The table below lists the distance to the site's neighbours and change in volume per atom of 15 point defects in crystals that contain selenium, calculated with r2SCAN+D3(BJ) in the unnamed code.

```
crystal      crystal structure                      defect  mean distance to neighbours (Å)  change in volume (%)
Cd3SeS2                  I-4m2  Br-doped, cell of 30 atoms                             2.85                 1.901
TiSe5                     Cmcm                       5% Bi                             2.85                 0.820
Se                      P3_221                     3.7% Bi                             2.74                 0.567
WMoTe2Se2                 P3m1  Nb-doped, cell of 24 atoms                             2.66                 0.472
WSe2                  P6_3/mmc                      25% Rh                             2.47                 0.180
Ga2Tl2TeSe3                R3m                    8.33% Sb                             2.62                 0.023
ZrSn2SeS5                 P3m1  As-doped, cell of 36 atoms                             2.71                -0.033
TiSn2Se6                 P-3m1  As-doped, cell of 36 atoms                             2.71                -0.147
Mo4Se3S5                  P3m1                       5% As                             2.53                -0.195
Pt5Te2Se8                 P3m1   P-doped, cell of 60 atoms                             2.42                -0.243
TiSe2                CdI2 type   S-doped, cell of 27 atoms                             2.41                -0.594
W2Mo2TeSe7                  Cm  As-doped, cell of 48 atoms                             2.54                -1.006
ReW3SeS7                  P3m1   F-doped, cell of 36 atoms                             2.28                -1.202
Ga2Tl2Se3S                P3m1                     16.7% P                             2.31                -1.483
ZrSe3                   P2_1/m  Bi-doped, cell of 32 atoms                             2.70                -1.616
```

Distance to the site's neighbours and change in volume per atom follow each other loosely: the crystals with a larger distance to the site's neighbours are mostly those with a larger change in volume per atom. Exceptions exist, such as Bi-doped ZrSe3 compared with WSe2 with 25% Rh. The distance to the site's neighbours of Bi-doped ZrSe3 (2.70 Å) is larger than that of WSe2 with 25% Rh (2.47 Å), but its change in volume per atom (-1.616 %) is smaller than 0.180 %. Although the distance to the site's neighbours is nearly equal for As-doped TiSn2Se6 (2.71 Å) and Bi-doped ZrSe3 (2.70 Å), their change in volume per atom differs clearly: -0.147 % against -1.616 %.